For 9 films with (110) faces, I calculated band gap, ionisation energy and electron affinity with PBE+D3(BJ) in CP2K 2026.2, and the table collects them. For the structures themselves, a prior relaxation with PBEsol was used.

```
crystal,crystal structure,film,band gap (eV),ionisation energy (eV),electron affinity (eV)
LiZnN(110),half-Heusler,10.3 Å,0.7,3.72,3.068
LiAgTe(110),half-Heusler,11.5 Å,1.1,4.35,3.202
GaInP2(110),Pmn2_1,7.1 Å,1.0,4.38,3.376
MgS(110),rock salt,9.2 Å,1.3,5.11,3.845
ZnSe2(110),Pa-3,8.8 Å,0.9,5.17,4.277
InN(110),zinc blende,7.1 Å,0.7,5.27,4.603
Ga2InAs3(110),Cmc2_1,4.0 Å,1.9,5.45,3.519
NaF(110),rock salt,13.1 Å,5.0,6.22,1.265
In2Si2O7(110),C2/m,5.2 Å,2.1,7.38,5.322
```

In2Si2O7(110) has the highest ionisation energy here (7.38 eV), and LiZnN(110) the lowest (3.72 eV). Crystals with a larger band gap mostly have a higher ionisation energy as well, though not in every case. LiAgTe(110) goes against this: its band gap is larger than that of InN(110) (1.1 eV against 0.7 eV), yet its ionisation energy is lower, 4.35 eV against 5.27 eV.